Table of refractive index and mean nearest-neighbour distance for crystals that contain strontium

For each of 16 crystals that contain strontium, the table gives the refractive index and mean nearest-neighbour distance as calculated with PBE in the unnamed code.

| crystal | structure | long-wavelength refractive index | mean nearest-neighbour distance (Å) |
|---|---|---|---|
| SrCa2F6 | I4/mmm | 1.50 | 2.4201 |
| KSrCO3F | P-6m2 | 1.52 | 1.8459 |
| SrF2 | Pnma | 1.54 | 2.4843 |
| SrClF | P4/nmm | 1.69 | 2.7213 |
| SrPb2F6 | I4/mmm | 1.69 | 2.3560 |
| SrCl2 | fluorite | 1.70 | 3.0489 |
| SrMgCl4 | Cmc2_1 | 1.71 | 2.5901 |
| SrSb2O6 | P-31m | 1.88 | 2.0845 |
| Sr2SiN2Cl2 | C2/m | 1.88 | 2.2781 |
| SrBiSbO6 | P312 | 2.01 | 2.1021 |
| SrMgH4 | Cmc2_1 | 2.03 | 2.0106 |
| SrHfO3 | cubic perovskite | 2.10 | 2.2471 |
| BaSrCa2N2Cl2 | R3m | 2.22 | 2.6645 |
| SrSe | rock salt | 2.27 | 3.1476 |
| SrTiO3 | I4/mcm | 2.51 | 2.1107 |
| BaSrTi2O6 | Fm-3m | 2.55 | 2.1546 |

Across the table, the refractive index and the mean nearest-neighbour distance vary without a clear pattern between them. For KSrCO3F the mean nearest-neighbour distance is 1.8459 Å and for SrF2 it is 2.4843 Å, a clear difference, even though their refractive index values, 1.52 and 1.54, are nearly the same.